### Young's modulus and maximum zone-centre phonon frequency without LO shift of crystals of three elements

The table below lists the Young's modulus and maximum zone-centre phonon frequency without LO shift of 16 crystals of three elements. All values were calculated with PBE in the unnamed code.

```
crystal   structure  Young's modulus (GPa)  max. phonon at Γ, no LO shift (cm⁻¹)
Hf3TiS8        Pmm2                   24.7                                   382
SrAg2Hg        Cmcm                   37.4                                   130
LiBiTe2        R-3m                   44.1                                   182
GaIn4Sb5        R3m                   51.4                                   193
NiPb3P4       I-42m                   53.7                                   326
Lu2Ga8Cu     P4/mmm                   87.3                                   211
LiZnCu2      P4/mmm                   91.7                                   420
CaSiGe          R3m                  101.7                                   318
Al3BAs4       P-43m                  120.9                                   508
ScInN2         P3m1                  128.7                                   549
Y2Al8Co      P4/mmm                  159.4                                   381
V2SiC        P4/mmm                  230.5                                   539
Sc3Ga2N5     I4/mmm                  324.6                                   674
YSc2N3         C2/m                  327.4                                   599
Ti5Nb2N7       C2/m                  436.3                                   589
Ta6CN5         Amm2                  450.1                                   752
```

The Young's modulus was highest for Ta6CN5, at 450.1 GPa, and lowest for Hf3TiS8, at 24.7 GPa. Crystals with a higher maximum zone-centre phonon frequency without LO shift generally also had a higher Young's modulus. An exception to this tendency was Hf3TiS8: its maximum zone-centre phonon frequency without LO shift was higher than that of Lu2Ga8Cu (382 cm⁻¹ against 211 cm⁻¹), yet its Young's modulus was lower (24.7 GPa against 87.3 GPa). Separating the 5 crystals that contain nitrogen from the others gave a mean Young's modulus of 333.4 GPa for the former and 91.2 GPa for the latter.